Calculated here with PBEsol+D3(BJ) in GPAW: maximum atomic spin moment and maximum gap near the Fermi level of 7 point defects in crystals that contain germanium, one row per crystal. For the structures, a prior PBEsol relaxation was used.

```
crystal  crystal structure                        defect  max. spin moment of an atom (μB)  max. gap near the Fermi level (eV)
GeSnO4                Cmmm     N-doped, cell of 24 atoms                              0.29                               0.523
GeO2                P3_121  Ge vacancy, cell of 26 atoms                              0.62                               1.676
Si2GeN4                 Pm    Sb-doped, cell of 28 atoms                              0.16                               1.772
SiGeN2O               P2_1                       16.7% F                              0.22                               1.834
GeC3O8                  C2    Sb-doped, cell of 24 atoms                              0.17                               2.428
Si2GeO6                 C2    Sb-doped, cell of 36 atoms                              0.20                               2.439
SiGe3O8                 C2    Al-doped, cell of 48 atoms                              0.12                               3.603
```

Range of maximum gap near the Fermi level: from 0.523 eV for N-doped GeSnO4 up to 3.603 eV for Al-doped SiGe3O8. On the whole, maximum gap near the Fermi level and maximum atomic spin moment move in opposite directions. Where the maximum gap near the Fermi level is larger, the maximum atomic spin moment is mostly smaller. Not every pair follows the tendency. The maximum gap near the Fermi level of Sb-doped Si2GeO6 is larger than that of Sb-doped Si2GeN4 (2.439 eV versus 1.772 eV), while its maximum atomic spin moment of 0.20 μB is larger than the 0.16 μB of Sb-doped Si2GeN4. Among the 4 crystals that contain silicon, the mean maximum gap near the Fermi level comes to 2.412 eV, while the others have a mean of 1.542 eV.